Calculated elastic constant C44 and minimum direct gap of crystals of space group P3m1 that contain oxygen

For 7 crystals of space group P3m1 that contain oxygen we compute the elastic constant C44 and minimum direct gap with r2SCAN in the unnamed code. The table gives the values. The formula fixes the mean atomic mass, so this column is not a calculated result.

```
crystal	mean atomic mass (u)	C44 (GPa)	minimum direct gap (eV)
LaScO3	46.4	63.12	4.170
SrCeO3	55.1	58.92	2.276
MgBe3O4	14.4	50.59	5.593
MgZn3O4	35.6	41.75	1.681
Mg2ZnCdO4	36.3	31.97	1.470
MgCdO2	42.2	25.98	1.285
MgCd3O4	53.2	18.23	0.547
```

The minimum direct gap and the elastic constant C44 tend to move together: where the minimum direct gap is larger, the elastic constant C44 is usually higher too. A comparison of MgBe3O4 and LaScO3 runs against this tendency. MgBe3O4 has the larger minimum direct gap of the two (5.593 eV against 4.170 eV), while its elastic constant C44 (50.59 GPa) is lower than that of LaScO3 (63.12 GPa). LaScO3 has the highest elastic constant C44 in the table (63.12 GPa), and MgCd3O4 has the lowest elastic constant C44 (18.23 GPa).